Data: surface energy, band gap and mean nearest-neighbour distance of films with (001) faces that contain indium

The table lists surface energy, band gap and mean nearest-neighbour distance for 15 films with (001) faces that contain indium, calculated with r2SCAN in VASP.

```json
[
  {"crystal": "Ta4InTe4Se4(001)", "crystal structure": "F-43m", "film": "5.5 Å", "surface energy (J/m²)": 0.318, "band gap (eV)": 0.0, "mean nearest-neighbour distance (Å)": 2.6195},
  {"crystal": "MgInBr3(001)", "crystal structure": "Pnma", "film": "7.6 Å", "surface energy (J/m²)": 0.075, "band gap (eV)": 3.5, "mean nearest-neighbour distance (Å)": 2.7255},
  {"crystal": "In2Ni3Sb2(001)", "crystal structure": "C2/m", "film": "9.9 Å", "surface energy (J/m²)": 0.667, "band gap (eV)": 0.0, "mean nearest-neighbour distance (Å)": 2.5197},
  {"crystal": "In2AsP(001)", "crystal structure": "P2_13", "film": "11.1 Å", "surface energy (J/m²)": 0.518, "band gap (eV)": 0.8, "mean nearest-neighbour distance (Å)": 2.5391},
  {"crystal": "AlGaInN3(001)", "crystal structure": "P2_1", "film": "9.8 Å", "surface energy (J/m²)": 2.120, "band gap (eV)": 2.0, "mean nearest-neighbour distance (Å)": 1.8986},
  {"crystal": "In(001)", "crystal structure": "bcc", "film": "7.4 Å", "surface energy (J/m²)": 0.365, "band gap (eV)": 0.0, "mean nearest-neighbour distance (Å)": 3.2192},
  {"crystal": "LiInSi2O6(001)", "crystal structure": "C2/c", "film": "10.1 Å", "surface energy (J/m²)": 1.452, "band gap (eV)": 2.2, "mean nearest-neighbour distance (Å)": 1.6817},
  {"crystal": "InI(001)", "crystal structure": "Cmcm", "film": "11.7 Å", "surface energy (J/m²)": 0.154, "band gap (eV)": 2.1, "mean nearest-neighbour distance (Å)": 3.1902},
  {"crystal": "In3Ru(001)", "crystal structure": "P4_2/mnm", "film": "10.8 Å", "surface energy (J/m²)": 1.435, "band gap (eV)": 0.0, "mean nearest-neighbour distance (Å)": 2.6778},
  {"crystal": "InCl(001)", "crystal structure": "Cmcm", "film": "9.0 Å", "surface energy (J/m²)": 0.133, "band gap (eV)": 2.2, "mean nearest-neighbour distance (Å)": 2.8011},
  {"crystal": "In2O3(001)", "crystal structure": "C2/m", "film": "6.6 Å", "surface energy (J/m²)": 0.904, "band gap (eV)": 1.4, "mean nearest-neighbour distance (Å)": 2.1492},
  {"crystal": "InN(001)", "crystal structure": "rock salt", "film": "4.7 Å", "surface energy (J/m²)": 0.983, "band gap (eV)": 0.0, "mean nearest-neighbour distance (Å)": 2.3042},
  {"crystal": "NbInO4(001)", "crystal structure": "P2/c", "film": "10.3 Å", "surface energy (J/m²)": 1.368, "band gap (eV)": 3.1, "mean nearest-neighbour distance (Å)": 1.9346},
  {"crystal": "InAs(001)", "crystal structure": "Pa-3", "film": "11.1 Å", "surface energy (J/m²)": 0.460, "band gap (eV)": 0.6, "mean nearest-neighbour distance (Å)": 2.6001},
  {"crystal": "TaInO4(001)", "crystal structure": "P2/c", "film": "5.2 Å", "surface energy (J/m²)": 1.409, "band gap (eV)": 3.3, "mean nearest-neighbour distance (Å)": 1.9102}
]
```

Of the crystals listed, AlGaInN3(001) has the highest surface energy and MgInBr3(001) the lowest. The table shows a tendency toward a lower surface energy in crystals with a larger mean nearest-neighbour distance. One exception: In3Ru(001), with mean nearest-neighbour distance 2.6778 Å, has a surface energy of 1.435 J/m², while In2Ni3Sb2(001), with mean nearest-neighbour distance 2.5197 Å, has 0.667 J/m². So In3Ru(001) has the larger mean nearest-neighbour distance but its surface energy is higher. For MgInBr3(001) and In3Ru(001), mean nearest-neighbour distance is almost the same (2.7255 Å, 2.6778 Å), while surface energy is clearly not (0.075 J/m², 1.435 J/m²). Mean surface energy: 1.283 J/m² for the 4 crystals that contain oxygen, 0.657 J/m² for the rest.